### Density and mean nearest-neighbour distance of crystals that contain nickel

Calculated density and mean nearest-neighbour distance of 7 crystals that contain nickel (PBE, SIESTA). The formula alone gives the mean atomic mass. It is not a calculated result. With PBE, volumes usually come out a little above measured ones and densities a little below. The calculations leave open whether every crystal here can be made. Some exist only on paper.

| crystal | mean atomic mass (u) | density (g/cm³) | mean nearest-neighbour distance (Å) |
|---|---|---|---|
| Ni3Ge (Cu3Au type) | 62.18 | 8.92 | 2.54 |
| NiPtSiGe (Pm) | 88.62 | 10.06 | 2.39 |
| Ti2Ni2SiGe (R3m) | 52.31 | 5.88 | 2.41 |
| Co3Ni3Sn4TeS3 (Cm) | 75.11 | 7.38 | 2.35 |
| Ni3Se2 (R32) | 66.80 | 7.09 | 2.40 |
| Al5Ni2 (I4/mmm) | 36.04 | 4.27 | 2.59 |
| NiPt3Si4 (Pmc2_1) | 94.53 | 10.67 | 2.40 |

On the whole, the mean nearest-neighbour distance is smaller where the mean atomic mass is higher. NiPt3Si4 is an exception: its mean atomic mass is higher than that of Co3Ni3Sn4TeS3 (94.53 u against 75.11 u), yet its mean nearest-neighbour distance is larger (2.40 Å against 2.35 Å).